## Crystals with the fcc structure, density and lattice parameter a

Listed below are density and lattice parameter a of 7 crystals with the fcc structure. All values were calculated with r2SCAN+D3(BJ) using VASP.

| crystal | density (g/cm³) | a (Å) |
|---|---|---|
| Os | 22.59 | 3.8 |
| Tc | 11.38 | 3.8 |
| Re | 21.14 | 3.9 |
| W | 18.98 | 4.0 |
| Au | 18.98 | 4.1 |
| Sc | 3.02 | 4.6 |
| K | 0.87 | 6.7 |

As a rule, though not in every case, the crystals with a larger lattice parameter a have a lower density. An exception is Re. Its lattice parameter a, 3.9 Å, is larger than that of Tc, 3.8 Å, but its density, 21.14 g/cm³, is higher than the 11.38 g/cm³ of Tc.